Using VASP with PBEsol, the Poisson's ratio, Debye temperature and bulk modulus of 18 crystals of three elements were calculated, and they are listed in the following table.

```
crystal            Poisson's ratio  elastic Debye temperature (K)  bulk modulus (GPa)
Cu4IBr3 (P-43m)             0.3794                            186               52.70
ZnCd3O4 (Pm-3m)             0.3483                            372              152.90
TaCoW2 (F-43m)              0.3359                            324              261.85
TaSbO5 (Cmcm)               0.3330                            477              205.54
K4BeSb2 (R-3m)              0.3289                            146               14.17
MgSiAs2 (Pna2_1)            0.3132                            317               62.22
Hf3SnO8 (Immm)              0.2998                            488              218.37
TiRu2Sn (Heusler)           0.2822                            455              228.82
MgPbO3 (R3c)                0.2738                            431              128.11
CsHgSb (P6_3/mmc)           0.2717                            137               23.47
Na8S3O (Pm-3m)              0.2711                            355               31.74
InSiP (R3m)                 0.2692                            359               72.19
NaBiO3 (R3c)                0.2595                            400               99.74
Mg4GePb (P4/mmm)            0.2177                            308               45.55
FeSbI (Pmn2_1)              0.2087                            332               85.55
Sc3InN (Pm-3m)              0.1926                            532              115.08
ScAl3N4 (Pm-3m)             0.1820                           1079              241.81
B3SbAs2 (I-4m2)             0.1659                            585              126.52
```

Among these crystals, the Debye temperature is highest for ScAl3N4 (1079 K) and lowest for CsHgSb (137 K). The Debye temperature and the bulk modulus tend to rise together: a higher Debye temperature usually goes with a higher bulk modulus. Compared with TaCoW2, Sc3InN has a higher Debye temperature (532 K against 324 K) but a lower bulk modulus (115.08 GPa against 261.85 GPa), which runs against the trend. B3SbAs2 and TiRu2Sn form another exception: B3SbAs2 has the higher Debye temperature (585 K against 455 K), but its bulk modulus of 126.52 GPa is lower than the 228.82 GPa of TiRu2Sn.